Listed here are 8 films with (10-10) faces together with their ionisation energy and minimum direct gap, as calculated in Quantum ESPRESSO at the PBE level.

| crystal | crystal structure | film | ionisation energy (eV) | minimum direct gap (eV) |
|---|---|---|---|---|
| Sc2InN3(10-10) | P-3m1 | 11.3 Å | 3.722 | 0.4 |
| AlGa2In3N6(10-10) | P31m | 5.1 Å | 5.196 | 0.6 |
| InSb(10-10) | wurtzite | 8.1 Å | 4.608 | 0.7 |
| Si(10-10) | R-3 | 6.1 Å, H-capped | 5.051 | 1.5 |
| ZnS(10-10) | – | 13 Å, S at the surface | 6.025 | 2.2 |
| ScAl3O6(10-10) | P-3m1 | 8.2 Å | 6.258 | 3.1 |
| LaCl3(10-10) | P6_3/m | 13.2 Å | 7.692 | 3.9 |
| Li4BrCl3(10-10) | – | 14 Å, Br at the surface | 6.818 | 4.8 |

The highest ionisation energy here belongs to LaCl3(10-10) (7.692 eV), and the lowest to Sc2InN3(10-10) (3.722 eV). The ionisation energy and the minimum direct gap tend to go up and down together across the table. InSb(10-10) does not follow this pattern: its minimum direct gap is larger than that of AlGa2In3N6(10-10) (0.7 eV against 0.6 eV), yet its ionisation energy is lower (4.608 eV against 5.196 eV). Averaged over the 3 crystals that contain indium, the ionisation energy is 4.509 eV, compared with 6.369 eV for the others.